# Table of band gap and effective electron mass for crystals that contain magnesium

We calculate the band gap and effective electron mass of 6 crystals that contain magnesium with PBE, using VASP 6.6.1, and collect the results in the table below. You start from structures that were already relaxed with LDA. Note the difference in origin: the calculations give the other values, while the formula gives the mean atomic mass.

```
crystal             structure  band gap (eV)  mean atomic mass (u)  electron mass (mₑ)
MgCd4SeS4               I-4m2            1.4                    68               0.152
MgZnF4                   Cmmm            5.1                    28               0.506
MgZn3Pb2Se6              P31m            0.6                    92               0.395
MgZn3Be2Se6              P31m            2.3                    59               0.161
MgZn3Hg2Se6              P31m            0.7                    91               0.080
RbMgF3       cubic perovskite            7.8                    33               0.467
```

You can see a tendency for the mean atomic mass to be lower where the effective electron mass is larger. Compare MgZn3Pb2Se6 and MgCd4SeS4: the effective electron mass is 0.395 mₑ for MgZn3Pb2Se6 and 0.152 mₑ for MgCd4SeS4, while the mean atomic mass is 92 u and 68 u. So MgZn3Pb2Se6 has the larger effective electron mass but a higher mean atomic mass.